Crystals that contain magnesium: calculated band gap and formation energy

The table below lists band gap and formation energy for 11 crystals that contain magnesium. All values were calculated with PBEsol in GPAW.

| crystal | structure | band gap (eV) | formation energy (eV/atom) |
|---|---|---|---|
| MgAg2 | P6_3/mmc | 0.0 | −0.1018 |
| Mg6SiSn2 | Immm | 0.0 | −0.1881 |
| Mg2HgAs2 | P3m1 | 0.0 | −0.3558 |
| Mg3Te2Se | P-3m1 | 0.5 | −0.9465 |
| CsMg4As2P | P4/mmm | 1.2 | −0.6567 |
| MgZn2CdTe4 | Pm | 1.2 | −0.4838 |
| MgZnTe2 | P6_3mc | 1.3 | −0.5855 |
| MgCdTe2 | P3m1 | 1.3 | −0.5968 |
| Na2MgSe2 | Ibam | 2.1 | −1.1183 |
| MgZnMo2O8 | P2 | 2.4 | −2.0914 |
| Cs2MgCdBr6 | P-3m1 | 3.2 | −1.6169 |

The formation energy ranges from −2.0914 eV/atom for MgZnMo2O8 to −0.1018 eV/atom for MgAg2. The formation energy and the band gap broadly move in opposite directions: where the formation energy is higher, the band gap is mostly smaller. MgZnTe2 and Mg3Te2Se go against this trend: MgZnTe2 has the higher formation energy of the two (−0.5855 eV/atom against −0.9465 eV/atom), yet its band gap is larger (1.3 eV against 0.5 eV).